## Table of band gaps for crystals of four elements

The table below gives calculated band gaps for 10 crystals of four elements, obtained with LDA+U as implemented in VASP 6.6.1. Mean atomic masses are included for reference and are derived from the formulae, not from the calculations.

```
crystal,structure,band gap (eV),mean atomic mass (u)
Ba2NbFeO6,P4/mmm,0.0,51.94
NaVAgF6,F-43m,0.0,32.87
CaMgZn4As4,P2/m,0.2,62.56
Al2GaCu3S6,C2/m,1.1,42.22
CdMoSnO6,P312,2.0,47.01
BaTi2PbO6,P4/mmm,2.3,53.63
TaPbSbO6,F-43m,3.0,67.32
SrTaSbO6,F-43m,3.1,54.04
BaZr2PbO6,P4/mmm,3.3,62.30
BaHf2PbO6,P4/mmm,3.5,79.75
```

There is a broad tendency for a higher mean atomic mass to go with a larger band gap. One counter-example is CaMgZn4As4, whose mean atomic mass of 62.56 u is higher than the 53.63 u of BaTi2PbO6. Even so, its band gap is smaller, at 0.2 eV compared with 2.3 eV. For CaMgZn4As4 and BaZr2PbO6, the mean atomic mass is much the same, 62.56 u as against 62.30 u. The band gap is not: 0.2 eV for CaMgZn4As4 and 3.3 eV for BaZr2PbO6. Along BaTi2PbO6 2.3 eV, BaZr2PbO6 3.3 eV, BaHf2PbO6 3.5 eV, where one element is swapped for its heavier group neighbour at each step, the band gap rises steadily.